Calculations with PET-MAD-S 1.6, performed in UPET 0.3.1, provide the outward shift of the neighbours, maximum shift of a host atom and defect formation energy of the 10 point defects in crystals that contain carbon shown below.

```
crystal	crystal structure	defect	mean outward shift of neighbours (Å)	max. shift of a host atom (Å)	defect formation energy (eV)
SiC	P3m1	Si vacancy (site 5 of 5), cell of 39 atoms	0.218	0.25	7.5
HfTaC2	P-6m2	Hf vacancy, cell of 31 atoms	0.022	0.11	6.6
Nb5C2N3	P-6m2	N vacancy (site 2 of 2), cell of 39 atoms	0.014	0.03	3.8
Si4Ge3C	Amm2	Si vacancy (next to 1 C), cell of 31 atoms	0.506	0.58	1.6
SiGeC	P3m1	Si-on-C antisite (next to 1 Ge and 3 Si), cell of 24 atoms	0.222	0.24	1.0
TaSiC2	P3m1	Si-on-Ta antisite (site 2 of 2), cell of 32 atoms	-0.160	0.17	0.3
ZrHfCN	R-3m	Hf-on-Zr antisite, cell of 32 atoms	-0.024	0.03	0.0
Si2GeSnC4	Pm	Ge-on-Sn antisite, cell of 32 atoms	-0.124	0.13	-1.5
Ge3C	P6_3mc	Ge-on-C antisite, cell of 32 atoms	0.251	0.40	-2.1
Si2Pb3C3	–	C vacancy (site 2 of 3), sheet, cell of 31 atoms	0.273	0.27	-2.4
```

Among these crystals, the Si vacancy in Si4Ge3C shows the largest outward shift of the neighbours (0.506 Å), while the Si-on-Ta antisite in TaSiC2 shows the smallest (−0.160 Å). In most cases, a crystal with a larger outward shift of the neighbours than another also has the larger maximum shift of a host atom of the two. Compared with the Si-on-Ta antisite in TaSiC2, the N vacancy in Nb5C2N3 has a larger outward shift of the neighbours (0.014 Å versus −0.160 Å) but a smaller maximum shift of a host atom (0.03 Å versus 0.17 Å), contrary to the general pattern.

For the neutral defects listed, energies refer to exchange of atoms with the pure elements.